A look at the mean nearest-neighbour distance, density and band gap of crystals that contain rubidium

What follows is a table of mean nearest-neighbour distance, density and band gap for 9 crystals that contain rubidium, all of it calculated with WC in GPAW.

| crystal | structure | mean nearest-neighbour distance (Å) | density (g/cm³) | band gap (eV) |
|---|---|---|---|---|
| RbBi2 | cubic Laves | 3.57 | 7.699 | 0.0 |
| Rb2InAuBr6 | Fm-3m | 2.94 | 4.935 | 0.0 |
| Rb2PdBr6 | Fm-3m | 2.74 | 4.541 | 0.4 |
| Rb2SnBr6 | Fm-3m | 2.87 | 4.222 | 1.1 |
| Rb2PdCl6 | Fm-3m | 2.58 | 3.411 | 1.2 |
| Rb2TeBr6 | Fm-3m | 2.95 | 4.168 | 1.8 |
| RbLaS2 | R-3m | 3.00 | 4.027 | 2.5 |
| RbBrO3 | R3m | 1.96 | 3.948 | 3.6 |
| Rb2KScF6 | Fm-3m | 2.30 | 3.341 | 6.6 |

The band gap and the density largely move against each other: the larger the one, the lower the other, as a rule. RbLaS2 and Rb2PdCl6 break the pattern. With 2.5 eV, RbLaS2 has the larger band gap (against 1.2 eV for Rb2PdCl6), while its density of 4.027 g/cm³ is higher than the 3.411 g/cm³ of Rb2PdCl6.

I should mention that WC usually gives band gaps smaller than those found by measurement.